### Table of net spin moments per atom for crystals that contain germanium

Calculated values only: net spin moments per atom of 15 crystals that contain germanium, obtained with GPAW at the PBE level. Relaxation of the structures was done separately, with PBEsol, before the runs listed here. No calculation lies behind the mean atomic mass. It is fixed by the composition in the formula.

```
crystal              mean atomic mass (u)  net moment per atom (μB)
Hf3Fe3GePb2 (P-6)                   132.2                       0.5
CoPd4PtGe3 (Pm)                      99.7                       0.1
VPdPt2Si2Ge2 (Pm)                    93.6                       0.2
CoPd4PtSi2Ge (Pm)                    89.8                       0.1
CoGe (R-3m)                          65.8                       0.1
Co3Ge2 (P-6m2)                       64.4                       0.4
Sr2Mn2SiGe (Pmm2)                    64.3                       1.2
Co2Ge (Pnma)                         63.5                       0.3
Mn3Ga2Co6Ge (P-3m1)                  60.9                       1.1
TiCoGe (P-62m)                       59.8                       0.0
Co2Ru2Si3Ge (Pm)                     59.6                       0.1
Cr3Fe3Ge2 (Amm2)                     58.6                       0.8
Co3SiGe (P-6m2)                      55.5                       0.4
Co3Ge2S2 (R-3m)                      55.2                       0.1
VCo8Si2Ge (Pm)                       54.3                       0.2
```

At 1.2 μB, the net spin moment per atom of Sr2Mn2SiGe is the largest in the set, while TiCoGe sits at the bottom with 0.0 μB. No clear relation between net spin moment per atom and mean atomic mass shows up in this table. The 11 crystals that contain cobalt have a mean net spin moment per atom of 0.3 μB. The others average 0.7 μB.